**Data on crystals that contain gallium: band gaps**

The values in this table are calculated band gaps for 8 crystals that contain gallium, obtained with revPBE as implemented in Quantum ESPRESSO 7.5. Structures used here come from an earlier relaxation with PBEsol. The mean atomic mass is taken from the formula rather than from the calculations.

| crystal | structure | mean atomic mass (u) | band gap (eV) |
|---|---|---|---|
| GaCN2 | P6_3/mmc | 27.44 | 0.0 |
| Ga2Si2O7 | C2/c | 27.96 | 4.2 |
| GaCuO2 | P6_3/mmc | 41.32 | 1.0 |
| YScGaInN4 | P2/m | 46.80 | 0.3 |
| GaInCu2O4 | P2/m | 46.95 | 0.6 |
| Al4GaBi3O12 | R3 | 49.83 | 2.7 |
| AlGa2As2P | Pm | 57.87 | 1.2 |
| CsGaRe2O6 | P4/mmm | 67.10 | 0.0 |

The mean atomic mass and the band gap show no clear relation in this table.